The table lists bulk modulus, transverse speed of sound and volume per atom for 9 crystals of space group Cm, calculated with PET-OMAD-S in UPET.

```
crystal,bulk modulus (GPa),transverse speed of sound (km/s),volume per atom (Å³)
Ta3W3C5,326,3.3,11.17
YScIn4N6,128,2.6,15.63
HfSi5Ge5C,88,2.7,19.97
AlGa7As5P3,70,2.9,21.72
Mg2ZnCdSeS3,58,2.3,23.00
AlGaInAs3,60,2.5,24.49
AlGaIn2As3P,62,2.5,24.70
Si3Ge3Pb2,56,2.2,25.37
Cd3Pb9Te6SeS5,49,1.6,28.05
```

In general, where the bulk modulus is higher, the transverse speed of sound is higher too. The tendency does not hold for YScIn4N6 compared with AlGa7As5P3. Although the bulk modulus of YScIn4N6 is higher (128 GPa against 70 GPa), its transverse speed of sound, 2.6 km/s, is lower than the 2.9 km/s of AlGa7As5P3.